Listed here are minimum direct gaps for 10 crystals with the wurtzite structure. The values were obtained from calculations with r2SCAN+D3(BJ) in GPAW 26.7.0. Before these calculations, the structures were relaxed with r2SCAN. No calculation is involved in the mean atomic mass, which is fixed by the formula.

```
crystal	mean atomic mass (u)	minimum direct gap (eV)
SiC	20	4.50
AlP	29	2.93
GaN	42	2.48
ZnS	49	2.79
AlAs	51	2.30
MgSe	52	3.38
ZnSe	72	1.93
CdS	72	1.58
CdSe	96	1.07
ZnTe	96	1.84
```

At the top of the range in minimum direct gap stands SiC with 4.50 eV. At the bottom stands CdSe with 1.07 eV. Crystals with a larger minimum direct gap mostly have a lower mean atomic mass. One exception is given by MgSe and GaN, with values of minimum direct gap of 3.38 eV and 2.48 eV and values of mean atomic mass of 52 u and 42 u. Here the crystal with the larger minimum direct gap, MgSe, has the higher mean atomic mass. The minimum direct gap decreases steadily down the group in the series ZnS 2.79 eV, ZnSe 1.93 eV, ZnTe 1.84 eV, in which only one element is varied.